Crystals of four elements, with computed maximum atomic spin moment and band gap

The table below lists the maximum atomic spin moment and band gap of 8 crystals of four elements, as calculated with HSE06 in VASP 6.6.1. All structures used here had been relaxed beforehand, with PBE.

```
crystal,structure,max. spin moment of an atom (μB),band gap (eV)
VTl2CS,P-6m2,1.5,0.0
K2OsBrCl5,I4mm,1.6,0.0
Na2TiNiO4,P2/m,1.7,2.9
CoH2SeO5,C2/c,2.7,3.9
NaCrP2S7,C2,3.0,2.8
Mn6Hg2CN,P4/mmm,3.9,0.0
FeRuBi2O6,Cm,4.2,0.0
LiMnAsO4,Pnma,4.6,3.0
```

When the band gap is compared with the maximum atomic spin moment, no consistent pattern is found for these crystals. The table may be divided into the 4 crystals that contain oxygen and the others. The mean band gap is 2.5 eV in the first group and 0.7 eV in the second.